Gold-doped crystals: calculated distance to the site's neighbours and change in volume per atom

The table below lists the distance to the site's neighbours and change in volume per atom of 10 gold-doped crystals. I calculated all values with MACE-MPA-0 in MACE 0.3.16.

```
crystal      crystal structure                      defect  mean distance to neighbours (Å)  change in volume (%)
Mg3InAg4                  R-3m  Au-doped, cell of 32 atoms                           3.0801                 -0.14
Pb7Se2S5                   P-1  Au-doped, cell of 28 atoms                           3.0049                 -0.12
Y3Pd4                      R-3  Au-doped, cell of 28 atoms                           3.0036                  0.49
Ag                         fcc  Au-doped, cell of 27 atoms                           2.9429                 -0.05
PdSe2                     Pa-3  Au-doped, cell of 24 atoms                           2.7429                  2.07
TiAl4Cu                 I4/mmm  Au-doped, cell of 24 atoms                           2.7295                  1.35
ZnSnSb2                  I-42d  Au-doped, cell of 32 atoms                           2.6807                  0.27
Zn3Cd3TeSe5               P3m1  Au-doped, cell of 48 atoms                           2.6612                  0.80
ZnGeN2                  Pna2_1  Au-doped, cell of 32 atoms                           2.2799                  1.50
Y2MgC2                   P-6m2  Au-doped, cell of 35 atoms                           2.2414                 -0.25
```

The largest change in volume per atom in the table belongs to Au-doped PdSe2, at 2.07 %, and the smallest to Au-doped Y2MgC2, at -0.25 %. The change in volume per atom and the distance to the site's neighbours do not appear to be related in any clear way here.